# Transverse speed of sound and minimum optical phonon frequency across a set of crystals of two elements

We start from 9 crystals of two elements. For each of them the table gives the transverse speed of sound and minimum optical phonon frequency, calculated at the LDA level with SIESTA 5.4.2.

| crystal | transverse speed of sound (km/s) | min. optical phonon at Γ (cm⁻¹) |
|---|---|---|
| GaAu3 (Cu3Au type) | 1.01 | 58.4 |
| Na3As (P6_3/mmc) | 2.52 | 62.3 |
| Mg3Sb2 (P-3m1) | 2.23 | 76.0 |
| NaGe2 (CdI2 type) | 2.09 | 123.9 |
| PdPt3 (Cu3Au type) | 1.97 | 132.4 |
| TaW (Cmmm) | 2.22 | 146.7 |
| TaAl3 (I4/mmm) | 4.03 | 162.0 |
| CoSi (P2_13) | 4.42 | 208.4 |
| NiSi2 (fluorite) | 3.33 | 319.0 |

In most cases, the crystal with the higher minimum optical phonon frequency also has the higher transverse speed of sound. The tendency does not hold for PdPt3 and Na3As. The minimum optical phonon frequency of PdPt3 is higher, 132.4 cm⁻¹ against 62.3 cm⁻¹, but its transverse speed of sound, 1.97 km/s, is lower than that of Na3As, 2.52 km/s.